Crystals of space group P4/mmm that contain platinum, with calculated lattice parameter a and Fermi velocity

For 6 crystals of space group P4/mmm that contain platinum we calculated the lattice parameter a and Fermi velocity with AM05, using VASP 6.6.1, and collected the results in the table below.

| crystal | a (Å) | mean Fermi velocity (×10⁵ m/s) |
|---|---|---|
| TaPtSi2 | 4.2148 | 5.484 |
| Ga2PdPt | 3.0795 | 8.302 |
| Ga2NiPt | 3.0034 | 6.418 |
| Pt2SiGe | 2.9399 | 6.356 |
| TaAlPt2 | 2.8582 | 4.566 |
| CoPt | 2.6502 | 3.946 |

The Fermi velocity ranges from 3.946 ×10⁵ m/s for CoPt to 8.302 ×10⁵ m/s for Ga2PdPt. Across the table, a higher Fermi velocity tends to go with a larger lattice parameter a. Ga2NiPt and TaPtSi2 go against this tendency. Ga2NiPt has the higher Fermi velocity of the two (6.418 ×10⁵ m/s against 5.484 ×10⁵ m/s), yet its lattice parameter a (3.0034 Å) is smaller than that of TaPtSi2 (4.2148 Å).